For 9 crystals of space group Pm that contain fluorine, the table gives the lattice parameter a, band gap and formation energy. The calculations used PBEsol as implemented in VASP.

```
crystal          a (Å)  band gap (eV)  formation energy (eV/atom)
CaMg7O2F12      4.9262          5.018                       −3.40
Mg4ClF7         5.4126          4.324                       −3.25
CsGeI2F         5.9689          0.899                       −1.46
Ca4ClF7         6.1165          5.918                       −3.68
Na8Tl2Br2ClF7   6.2058          0.726                       −2.13
Na8Tl2Br2Cl3F5  6.4663          1.486                       −1.97
Mo2Sn2N5F5      6.8053          0.222                       −0.95
Ca4Cl5F3        6.8267          4.788                       −2.95
Ba4ClF7         6.8369          6.051                       −3.68
```

Across the table, the lattice parameter a does not predict the formation energy in any clear way. The lattice parameter a is largest for Ba4ClF7 and smallest for CaMg7O2F12.